**Crystals that contain zirconium: minimum direct gaps**

Below are minimum direct gaps of 9 crystals that contain zirconium. None of the values is measured. They were computed in GPAW with LDA. These calculations start from structures relaxed with r2SCAN. Mean atomic mass is derived from the formula. It is not an output of the calculations.

| crystal | structure | minimum direct gap (eV) | mean atomic mass (u) |
|---|---|---|---|
| ZrSiGeO6 | P2 | 4.5 | 32.0 |
| ZrHfO4 | Pc | 4.1 | 55.6 |
| ZrO2 | Pca2_1 | 3.9 | 41.1 |
| SrCaZr2O6 | P4/mmm | 3.5 | 40.6 |
| ZrO2 | rutile | 3.5 | 41.1 |
| SrZr2PbO6 | P4/mmm | 3.1 | 57.3 |
| ZrTiPb2O6 | Fm-3m | 2.4 | 64.9 |
| ZrHf2Pb3O9 | Cmmm | 2.3 | 80.9 |
| ZrSe2 | P2_1/c | 0.6 | 83.1 |

ZrSiGeO6 has the largest minimum direct gap in the table: 4.5 eV. ZrSe2 has the smallest: 0.6 eV. The mean atomic mass and the minimum direct gap tend to move in opposite directions. Crystals with a higher mean atomic mass mostly have a smaller minimum direct gap. The trend fails for ZrHfO4 and SrCaZr2O6. By mean atomic mass, ZrHfO4 is ahead: 55.6 u against 40.6 u. By minimum direct gap, the result is larger for ZrHfO4: 4.1 eV against 3.5 eV.